### Calculated work function, maximum atomic spin moment and density of states near the Fermi level of films that contain silicon

Below are work function, maximum atomic spin moment and density of states near the Fermi level for 6 films that contain silicon. These are calculated values, obtained with BLYP in SIESTA. Before these calculations, all structures had been relaxed with PBEsol.

```
crystal,crystal structure,film,work function (eV),max. spin moment of an atom (μB),DOS within 0.2 eV of the Fermi level (states/eV per atom)
Fe3Si(110),Fm-3m,7.8 Å,4.2,2.599,0.879
NiMoSi(110),half-Heusler,9.8 Å,4.1,0.718,1.223
FeCoSi(110),–,"8 Å, Fe at the surface",4.1,2.707,0.876
MnSi(001),P2_13,4.5 Å,3.8,2.880,0.641
VSi2(0001),P6_422,6.3 Å,3.6,1.134,0.716
MnCoSi(100),Pnma,5.6 Å,3.3,3.436,0.663
```

The maximum atomic spin moment ranges from 0.718 μB for NiMoSi(110) to 3.436 μB for MnCoSi(100). A larger maximum atomic spin moment tends to go with a lower density of states near the Fermi level. This is a tendency, not a strict rule. Compare Fe3Si(110) with VSi2(0001). The maximum atomic spin moment is 2.599 μB for Fe3Si(110) and 1.134 μB for VSi2(0001). The density of states near the Fermi level is 0.879 states/eV per atom for Fe3Si(110) and 0.716 states/eV per atom for VSi2(0001), so Fe3Si(110) has the higher density of states near the Fermi level despite its larger maximum atomic spin moment.